## Density of states near the Fermi level and work function of films that contain germanium, computed values

All density of states near the Fermi level and work function values for the 9 films that contain germanium below were calculated in SIESTA at the BLYP level. The crystal structures used here had been relaxed beforehand with PBEsol.

| crystal | crystal structure | film | DOS within 0.2 eV of the Fermi level (states/eV per atom) | work function (eV) |
|---|---|---|---|---|
| NiPdSiGe(100) | Pmn2_1 | 6.9 Å | 0.43 | 4.10 |
| Pd2SiGe(100) | P2_1 | 14.8 Å | 0.34 | 4.15 |
| NiGe(001) | Pnma | 11.5 Å | 0.48 | 3.94 |
| Ni2SiGe(010) | Pmc2_1 | 5.6 Å | 0.64 | 3.87 |
| Ni4SiGe(010) | Pmn2_1 | 15.0 Å | 0.57 | 4.11 |
| TiGe2(100) | Fddd | 5.0 Å | 0.76 | 3.45 |
| Ti2Si3Ge(100) | C2 | 8.4 Å | 0.48 | 3.65 |
| La3Sc2Pt10Si5Ge5(010) | – | 11 Å, Sc at the surface | 0.52 | 3.99 |
| SnGeSiC(11-20) | R3m | 5.6 Å | 0.43 | 4.38 |

The density of states near the Fermi level ranges from 0.34 states/eV per atom for Pd2SiGe(100) up to 0.76 states/eV per atom for TiGe2(100). There is a general tendency for the density of states near the Fermi level to be lower in crystals whose work function is larger. Ni4SiGe(010) and NiGe(001) go against this: Ni4SiGe(010) has the larger work function of the two (4.11 eV against 3.94 eV), yet its density of states near the Fermi level is higher (0.57 states/eV per atom against 0.48 states/eV per atom).